**Table of refractive index and elastic constant C13 for crystals of space group P6_3/mmc**

Listed here are 6 crystals of space group P6_3/mmc with their refractive index and elastic constant C13. These are calculated values, obtained with PBEsol in the unnamed plane-wave code, not measurements.

```
crystal,long-wavelength refractive index,C13 (GPa)
GaInO3,2.1,133.41
ScTlS2,3.1,35.35
NaTaO2,2.7,57.38
LiYO2,1.9,48.11
GaCuO2,2.5,108.19
LiTaO2,2.8,46.43
```

The elastic constant C13 ranges from 35.35 GPa for ScTlS2 to 133.41 GPa for GaInO3. The refractive index and the elastic constant C13 tend to run in opposite directions here. Where the refractive index is higher, the elastic constant C13 is mostly lower. Compare GaCuO2 with LiYO2: the refractive index of GaCuO2 is higher (2.5 against 1.9), while its elastic constant C13 is higher (108.19 GPa against 48.11 GPa). This runs against the tendency.